Calculated maximum shift of a host atom and outward shift of the neighbours of oxygen vacancies

Calculations with MACE-MPA-0 in MACE gave the maximum shift of a host atom and outward shift of the neighbours shown here. The set covers 7 oxygen vacancies.

| crystal | crystal structure | defect | max. shift of a host atom (Å) | mean outward shift of neighbours (Å) |
|---|---|---|---|---|
| Zn2AlGa3O8 | R-3m | O vacancy (next to 1 Al, 2 Ga and 1 Zn), cell of 27 atoms | 0.360 | -0.05 |
| MgZn2O3 | P3m1 | O vacancy (site 4 of 6), cell of 35 atoms | 0.309 | -0.25 |
| K2NbSbO6 | Pmm2 | O vacancy (site 5 of 5), cell of 39 atoms | 0.112 | 0.11 |
| PdO | P4_2/mmc | O vacancy, cell of 31 atoms | 0.243 | -0.23 |
| ZrSi3O8 | P3 | O vacancy (site 3 of 4), cell of 35 atoms | 0.570 | -0.38 |
| MgGeO3 | C2/m | O vacancy (next to 1 Ge and 2 Mg), cell of 29 atoms | 0.255 | 0.06 |
| Y2TaNbO8 | C2 | O vacancy (site 1 of 4), cell of 23 atoms | 0.166 | 0.01 |

The maximum shift of a host atom is largest for the O vacancy in ZrSi3O8 and smallest for the O vacancy in K2NbSbO6. The two values are 0.570 Å and 0.112 Å. In most cases, where the maximum shift of a host atom is larger, the outward shift of the neighbours is smaller. The trend fails for the O vacancy in Zn2AlGa3O8 against the O vacancy in MgZn2O3. Maximum shift of a host atom: 0.360 Å and 0.309 Å. Outward shift of the neighbours: -0.05 Å and -0.25 Å. The outward shift of the neighbours of the O vacancy in Zn2AlGa3O8 is larger despite the larger maximum shift of a host atom.